The table that follows reports the defect formation energy, maximum shift of a host atom and density of states near the Fermi level of 13 gold vacancies, each calculated with PBE in VASP.

\begin{tabular}{lrrrrr}
\hline
crystal & crystal structure & defect & defect formation energy (eV) & max. shift of a host atom (Å) & DOS within 0.4 eV of the Fermi level (states/eV per atom) \\
\hline
AlAu2 & I4/mmm & Au vacancy, cell of 26 atoms & -0.03 & 0.229 & 0.3 \\
Cu2AuSn & Amm2 & Au vacancy, cell of 31 atoms & 0.21 & 0.370 & 0.3 \\
CuAu7 & Fm-3m & Au vacancy (next to 12 Au), cell of 31 atoms & 0.25 & 0.062 & 0.3 \\
NaAu2 & cubic Laves & Au vacancy, cell of 23 atoms & 0.38 & 0.041 & 0.3 \\
CoAuSi4 & C2/m & Au vacancy, −0.8\% biaxial strain in the (10-10) plane, cell of 23 atoms & 0.58 & 1.344 & 0.3 \\
Au2Bi & cubic Laves & Au vacancy, cell of 23 atoms & 0.60 & 0.118 & 0.3 \\
AuSn & NiAs type & Au vacancy, cell of 31 atoms & 0.63 & 0.187 & 0.4 \\
Al5AuW2 & P4/mmm & Au vacancy, cell of 31 atoms & 0.92 & 0.129 & 0.3 \\
CuAu & P4/mmm & Au vacancy, cell of 31 atoms & 1.01 & 0.084 & 0.3 \\
La2Au3Sb & Pmm2 & Au vacancy (next to 1 Au and 2 Sb), +1\% biaxial strain in the (001) plane, cell of 23 atoms & 1.14 & 0.232 & 0.6 \\
Cu3Au & Cu3Au type & Au vacancy, cell of 31 atoms & 1.27 & 0.070 & 0.3 \\
AuSb2 & Pa-3 & Au vacancy, cell of 23 atoms & 1.31 & 0.255 & 0.5 \\
Ta5AuS & F-43m & Au vacancy, cell of 27 atoms & 2.21 & 0.159 & 0.6 \\
\hline
\end{tabular}

Among these crystals, the Au vacancy in Ta5AuS has the highest defect formation energy at 2.21 eV, while the Au vacancy in AlAu2 has the lowest at -0.03 eV. Crystals with a higher defect formation energy tend to have a higher density of states near the Fermi level as well. Compare the Au vacancy in Cu3Au with the Au vacancy in AuSn. The defect formation energy is higher for the Au vacancy in Cu3Au (1.27 eV against 0.63 eV), but the density of states near the Fermi level of the Au vacancy in Cu3Au is lower (0.3 states/eV per atom against 0.4 states/eV per atom). Each defect is taken as neutral, and its energy refers to exchange of atoms with the pure elements.